The table lists density and volume per atom for 9 crystals that contain silicon, calculated with r2SCAN+rVV10 in VASP 6.6.1. Unlike the other columns, the mean atomic mass is taken from the formula.

| crystal | structure | density (g/cm³) | volume per atom (Å³) | mean atomic mass (u) |
|---|---|---|---|---|
| Si4GeSn3 | Cm | 4.42 | 25.429 | 67.64 |
| SiGe3 | C2/m | 4.65 | 21.974 | 61.49 |
| Si3Ge | R3m | 3.16 | 20.641 | 39.22 |
| HfTi2Si2 | I4/mmm | 6.72 | 16.323 | 66.08 |
| SiH | P-3m1 | 1.51 | 16.034 | 14.55 |
| NiPt7Si7Ge | Pm | 11.87 | 14.805 | 105.84 |
| Si3C | P-4m2 | 2.73 | 14.628 | 24.07 |
| NbW2Si6 | C222 | 8.50 | 13.650 | 69.90 |
| Si7GeC6 | R3m | 3.38 | 11.984 | 24.38 |

In most cases a crystal with a higher mean atomic mass also has a higher density. Si4GeSn3 is an exception: its mean atomic mass is higher than that of SiGe3 (67.64 u against 61.49 u), yet its density is lower (4.42 g/cm³ against 4.65 g/cm³). The volume per atom of Si4GeSn3 is 25.429 Å³, against 21.974 Å³ for SiGe3. This is why Si4GeSn3 is less dense than SiGe3 despite its heavier atoms. At 11.87 g/cm³, the density of NiPt7Si7Ge is the highest density in the table. At 1.51 g/cm³, that of SiH is the lowest density.